Values of mean nearest-neighbour distance, density of states near the Fermi level and Fermi velocity are given for 7 crystals with the bcc structure. All were obtained from optB86b-vdW calculations performed with VASP.

| crystal | mean nearest-neighbour distance (Å) | DOS within 0.2 eV of the Fermi level (states/eV per atom) | mean Fermi velocity (×10⁵ m/s) |
|---|---|---|---|
| Ni | 2.4043 | 1.6 | 2.71 |
| Co | 2.4063 | 1.5 | 3.10 |
| Fe | 2.4282 | 1.0 | 4.07 |
| Ru | 2.6294 | 2.0 | 3.67 |
| Pd | 2.6919 | 1.3 | 4.75 |
| Ag | 2.8185 | 0.3 | 13.79 |
| Au | 2.8329 | 0.3 | 13.93 |

- The Fermi velocity and the mean nearest-neighbour distance tend to increase together across the table.
- Fe and Ru are one exception. Fe has the higher Fermi velocity of the two, 4.07 ×10⁵ m/s compared with 3.67 ×10⁵ m/s, while its mean nearest-neighbour distance, 2.4282 Å, is smaller than that of Ru, 2.6294 Å.
- Au has the largest mean nearest-neighbour distance in the table, 2.8329 Å. The smallest value, 2.4043 Å, belongs to Ni.